**Films with (0001) faces that contain oxygen and their ionisation energy and band gap**

The ionisation energy and band gap were calculated for 10 films with (0001) faces that contain oxygen. The method is LDA. The program is GPAW 26.7.0.

| crystal | crystal structure | film | ionisation energy (eV) | band gap (eV) |
|---|---|---|---|---|
| Al2O3(0001) | R-3c | 8.6 Å | 6.706 | 4.768 |
| LuOF(0001) | R-3m | 6.2 Å | 6.825 | 4.485 |
| MgSnO3(0001) | R-3 | 13.9 Å | 6.307 | 3.064 |
| Ga2O3(0001) | R-3c | 4.5 Å | 6.492 | 2.282 |
| GeO2(0001) | P3_121 | 5.6 Å | 8.202 | 1.935 |
| SrCd2Sn3O9(0001) | – | 15 Å, Sr at the surface | 3.451 | 1.687 |
| MgCd2Sn3O9(0001) | – | 15 Å, Mg at the surface | 6.398 | 1.680 |
| In2O3(0001) | R-3c | 7.2 Å | 6.890 | 1.653 |
| ZnCd2Sn3O9(0001) | – | 15 Å, Zn at the surface | 7.266 | 1.576 |
| CdSnO3(0001) | – | 15 Å, Cd at the surface | 6.652 | 1.524 |

The band gap is largest for Al2O3(0001) (4.768 eV) and smallest for CdSnO3(0001) (1.524 eV). Knowing the band gap does not help to predict the ionisation energy in this set. The mean band gap is 1.617 eV for the crystals that contain cadmium. There are 4 of them. The mean for all other crystals is 3.031 eV.